Here we compare 9 crystals that contain silver. For each one the table gives the Young's modulus and bulk modulus. The values come from EAM calculations in LAMMPS.

<table>
<tr><th>crystal</th><th>structure</th><th>Young's modulus (GPa)</th><th>bulk modulus (GPa)</th></tr>
<tr><td>AgW4</td><td>Fmmm</td><td>274</td><td>238.6</td></tr>
<tr><td>AgAuPt3</td><td>P-1</td><td>138</td><td>227.4</td></tr>
<tr><td>AgAu2Pd3</td><td>Amm2</td><td>108</td><td>166.7</td></tr>
<tr><td>Ag5AuPt6</td><td>I4/mmm</td><td>124</td><td>157.8</td></tr>
<tr><td>Ag4Pt</td><td>Immm</td><td>106</td><td>122.5</td></tr>
<tr><td>NiAg7</td><td>Cmmm</td><td>96</td><td>112.9</td></tr>
<tr><td>CuAg</td><td>Pmmn</td><td>78</td><td>110.8</td></tr>
<tr><td>Al5Ag3</td><td>Amm2</td><td>79</td><td>102.3</td></tr>
<tr><td>AlAg</td><td>P-6m2</td><td>73</td><td>92.7</td></tr>
</table>

Crystals with a higher bulk modulus mostly have a higher Young's modulus as well. An exception is AgAu2Pd3 against Ag5AuPt6. Its bulk modulus is higher (166.7 GPa against 157.8 GPa), yet its Young's modulus is lower (108 GPa against 124 GPa).